### Calculated band gaps for crystals of space group P6_3/mmc

For 7 crystals of space group P6_3/mmc, the band gaps were calculated with LDA, using Elk 10.4.9. The results are collected in the table that follows. The geometries were not optimised in these calculations but taken from an earlier relaxation with PBEsol. The mean atomic mass is included for reference. It depends only on the formula and not on any calculation.

```
crystal  band gap (eV)  mean atomic mass (u)
Sn                 0.0                118.71
Nb2AsC             0.0                 68.19
RuSi               0.0                 64.58
Si                 0.5                 28.09
LiS                0.9                 19.50
NaS                1.1                 27.52
KS                 1.4                 35.58
```

In the series LiS 0.9 eV, NaS 1.1 eV, KS 1.4 eV, only one element changes, moving down a group of the periodic table, and the band gap rises at every step. The table points to an inverse tendency: the band gap mostly declines as the mean atomic mass grows. The trend fails for KS against LiS: KS leads in mean atomic mass (35.58 u against 19.50 u), but its band gap is larger (1.4 eV against 0.9 eV). The band gaps given by LDA generally fall below the measured ones.